### Surface energy and mean nearest-neighbour distance of films that contain nickel

The following surface energy and mean nearest-neighbour distance values were obtained from UPET 0.3.1 calculations with PET-OMat-S. The set comprised 9 films that contain nickel.

```
crystal	crystal structure	film	surface energy (J/m²)	mean nearest-neighbour distance (Å)
CeNi2As2(100)	I4/mmm	8.0 Å	1.075	2.460
NiPd2IrGe2(001)	P-4m2	6.4 Å	1.077	2.576
Al2NiAg(010)	C2/m	8.5 Å	1.232	2.535
Ni2SiGe(001)	P2_1/m	11.5 Å	1.247	2.314
Ni2Ge(001)	Pnma	7.3 Å	1.606	2.390
NiIr2(0001)	CdI2 type	12.8 Å	2.005	2.561
CoNi2Cu(110)	P4mm	3.5 Å	2.183	2.384
FeNiB2(010)	Pmc2_1	3.9 Å	2.310	1.869
CoNiB2(010)	Amm2	8.8 Å	2.725	1.923
```

Crystals with a larger mean nearest-neighbour distance generally had a lower surface energy. NiIr2(0001) and CeNi2As2(100) went against this trend. NiIr2(0001) had the larger mean nearest-neighbour distance of the two (2.561 Å against 2.460 Å), yet its surface energy was higher: 2.005 J/m² against 1.075 J/m². NiPd2IrGe2(001) (2.576 Å) and NiIr2(0001) (2.561 Å) were nearly equal in mean nearest-neighbour distance. The surface energy, however, was 1.077 J/m² for NiPd2IrGe2(001) and 2.005 J/m² for NiIr2(0001). The surface energy was highest for CoNiB2(010) (2.725 J/m²) and lowest for CeNi2As2(100) (1.075 J/m²). The mean surface energy was 1.310 J/m² among the 3 crystals that contain germanium and 1.922 J/m² among the rest.